### Computed effective electron mass, effective hole mass and lattice parameter a across crystals of space group R-3m that contain nitrogen

So far, 9 crystals of space group R-3m that contain nitrogen have been calculated with LAK in VASP, and their effective electron mass, effective hole mass and lattice parameter a are listed in the table.

```
crystal	electron mass (mₑ)	hole mass (mₑ)	a (Å)
ScInN2	0.76	0.45	3.286
Y2Sc2InN5	0.40	0.46	3.357
YInN2	0.20	0.47	3.447
In3BN4	0.11	0.60	3.155
Sc2InB2N5	0.34	0.69	3.017
Sc2Al2InN5	0.59	0.69	3.110
YGaN2	0.45	0.74	3.309
Y6ScInN8	0.38	0.74	3.448
Sc2Ga2InN5	0.51	0.75	3.173
```

For lattice parameter a, the range runs from 3.017 Å for Sc2InB2N5 up to 3.448 Å for Y6ScInN8. No clear connection between effective electron mass and lattice parameter a appears in these results. Of the crystals listed, 4 contain yttrium. Their mean lattice parameter a is 3.390 Å, while the remaining ones average 3.148 Å.